This table collects the elastic constant C33 and bulk modulus of 8 crystals that contain phosphorus. Each value was calculated in UPET with PET-OMat-S.

```
crystal            C33 (GPa)  bulk modulus (GPa)
Si3P4 (P31c)           123.3                  63
BeCdSi2P4 (I-4)        126.0                  82
CaFe2AsP (I4mm)         78.5                  82
CsCd4P3 (P4/mmm)        40.1                  27
Al3In4As4P3 (R3m)      120.8                  60
MgCuP (P-62m)          172.2                  95
Ca3Au3Sb2P (P-6)        89.0                  58
Cu6AsP3 (R-3m)         127.7                  96
```

A crystal with a higher elastic constant C33 usually also has a higher bulk modulus, with some exceptions. One counterexample is Al3In4As4P3, whose elastic constant C33 of 120.8 GPa is higher than that of CaFe2AsP (78.5 GPa). Its bulk modulus of 60 GPa is nevertheless lower than the 82 GPa found for CaFe2AsP. Among these crystals, MgCuP has the highest elastic constant C33, at 172.2 GPa, and CsCd4P3 the lowest, at 40.1 GPa.